# Computed maximum atomic spin moment and gap between filled and empty levels for point defects in crystals that contain selenium

Below are maximum atomic spin moment and gap between filled and empty levels of 9 point defects in crystals that contain selenium. The values come from r2SCAN calculations run in the unnamed plane-wave code. Before this step, each structure was relaxed with r2SCAN+rVV10.

| crystal | crystal structure | defect | max. spin moment of an atom (μB) | gap between filled and empty levels (eV) |
|---|---|---|---|---|
| InSe | P-6m2 | Mo-doped, cell of 32 atoms | 2.079 | 0.000 |
| WMoSe4 | P-6m2 | Fe-doped, cell of 24 atoms | 2.550 | 0.000 |
| W3MoTe4Se4 | Pm | Te vacancy (site 2 of 4), cell of 23 atoms | 0.000 | 0.000 |
| Mo4Te4Se3S | P3m1 | Mo-on-Se antisite (site 3 of 3), cell of 48 atoms | 1.437 | 0.000 |
| PdSeS | P2_1/c | N-doped, cell of 24 atoms | 0.344 | 0.034 |
| WMo2Te4Se2 | P3m1 | P-doped, cell of 63 atoms | 0.234 | 0.241 |
| Ge3SnSe3S | Pm | Ga-doped, cell of 32 atoms | 0.187 | 0.381 |
| HfSe2 | CdI2 type | Re-doped, cell of 54 atoms | 2.045 | 0.636 |
| HgSe | P3_221 | Mn-doped, cell of 24 atoms | 4.441 | 0.784 |

No clear link between gap between filled and empty levels and maximum atomic spin moment appears in these data. Averaged over the 4 crystals that contain molybdenum, gap between filled and empty levels is 0.060 eV. Over the remaining crystals it is 0.367 eV.